**Calculated density and volume per atom of crystals that contain barium**

Calculations with SevenNet-l3i5 in SevenNet provide the density and volume per atom of the 15 crystals that contain barium gathered in the table below. The mean atomic mass in the table is not a result of the calculations but follows directly from the chemical formula.

| crystal | structure | mean atomic mass (u) | density (g/cm³) | volume per atom (Å³) |
|---|---|---|---|---|
| Ba3MgZn2B3O9F3 | R3 | 38.12 | 4.5 | 14.17 |
| BaSrZrTiO6 | I-4 | 46.00 | 5.5 | 13.80 |
| BaMgC2O6 | R-3m | 28.17 | 3.7 | 12.68 |
| BaZrNbPbO6 | Pmm2 | 62.47 | 7.0 | 14.73 |
| BaSn2PbO6 | Amm2 | 67.79 | 7.8 | 14.51 |
| BaSrDyTaO6 | F-43m | 66.44 | 7.2 | 15.25 |
| BaCaZrNbO6 | F-43m | 45.75 | 5.3 | 14.37 |
| Ba2SO | Pmma | 80.68 | 5.0 | 27.05 |
| Ba2NiWO6 | Fm-3m | 61.32 | 7.4 | 13.79 |
| BaSrNF | R3m | 64.49 | 5.0 | 21.53 |
| Ba2YNbO6 | Fm-3m | 55.25 | 5.8 | 15.70 |
| BaHgS2 | R-3m | 100.51 | 4.2 | 39.93 |
| BaSc2ZrO6 | R32 | 41.45 | 5.1 | 13.59 |
| Ba3Nb2PbO9 | P-3m1 | 63.27 | 6.3 | 16.70 |
| Ba2TiMnO6 | P4/mmm | 47.35 | 6.1 | 12.98 |

The volume per atom broadly follows the mean atomic mass, so that crystals whose mean atomic mass is higher tend to have a volume per atom that is larger too. Compare Ba2TiMnO6 and Ba3MgZn2B3O9F3. Although the mean atomic mass of Ba2TiMnO6 is higher (47.35 u against 38.12 u), its volume per atom (12.98 Å³) is smaller than the 14.17 Å³ of Ba3MgZn2B3O9F3. Among these crystals the volume per atom is largest for BaHgS2, at 39.93 Å³, and smallest for BaMgC2O6, at 12.68 Å³.